# Computed volume per atom, band gap, Debye temperature and shear modulus of selected crystals that contain phosphorus

Listed here are 7 crystals that contain phosphorus together with their volume per atom, band gap, Debye temperature and shear modulus, each obtained from an RPBE calculation in VASP 6.6.1.

\begin{tabular}{lrrrr}
\hline
crystal & volume per atom (Å³) & band gap (eV) & elastic Debye temperature (K) & shear modulus (GPa) \\
\hline
GaP (zinc blende) & 21.38 & 1.51 & 422.9 & 50 \\
NbP (I4\_1md) & 16.33 & 0.00 & 531.3 & 105 \\
WPN (P3m1) & 12.63 & 0.54 & 532.4 & 141 \\
Al4AsP3 (P-43m) & 21.90 & 1.42 & 490.9 & 45 \\
AlP (zinc blende) & 21.23 & 1.75 & 544.9 & 47 \\
InP (zinc blende) & 27.22 & 0.41 & 288.8 & 31 \\
Al3As2P (I-4m2) & 23.07 & 1.61 & 424.5 & 42 \\
\hline
\end{tabular}

The shear modulus ranges from 31 GPa for InP to 141 GPa for WPN. Crystals with a higher shear modulus mostly have a smaller volume per atom. GaP goes against this trend. Its shear modulus is higher than that of AlP, 50 GPa against 47 GPa. Yet its volume per atom is larger, 21.38 Å³ against 21.23 Å³. The 3 crystals that contain aluminium have a mean shear modulus of 45 GPa, and the others one of 82 GPa.